## Longitudinal speed of sound, elastic constant C13, elastic constant C44 and elastic constant C11 of crystals that contain nitrogen

Below are the longitudinal speed of sound, elastic constant C13, elastic constant C44 and elastic constant C11 of 8 crystals that contain nitrogen. None of these values is measured: each was calculated with MACE-MPA-0, using MACE 0.3.16.

```
crystal	structure	longitudinal speed of sound (km/s)	C13 (GPa)	C44 (GPa)	C11 (GPa)
Al6As3P2N	P31m	6.35	57	32.3	125.69
ZrNbN	P3m1	5.88	118	38.2	307.49
Zr3Ge3N8	R3	5.61	79	38.7	172.72
YScGaN3	P3m1	6.93	85	74.5	306.89
Nb2WCN2	P3m1	7.05	230	91.2	548.69
ScGaN2	P4/mmm	7.88	131	120.2	386.60
TaNb5N6	P-62m	8.33	248	134.8	659.42
TiN	NiAs type	9.64	98	135.6	565.69
```

At the top of the range for longitudinal speed of sound is TiN, with 9.64 km/s. At the bottom is Zr3Ge3N8, with 5.61 km/s. There is a general tendency for the elastic constant C44 to rise with the longitudinal speed of sound: a higher longitudinal speed of sound mostly goes with a higher elastic constant C44. Al6As3P2N and Zr3Ge3N8 go against this tendency. The longitudinal speed of sound is higher for Al6As3P2N (6.35 km/s) than for Zr3Ge3N8 (5.61 km/s), whereas the elastic constant C44 of Al6As3P2N, 32.3 GPa, is lower than that of Zr3Ge3N8, 38.7 GPa.

These results do not show whether each crystal can be made, and a number of them are purely hypothetical.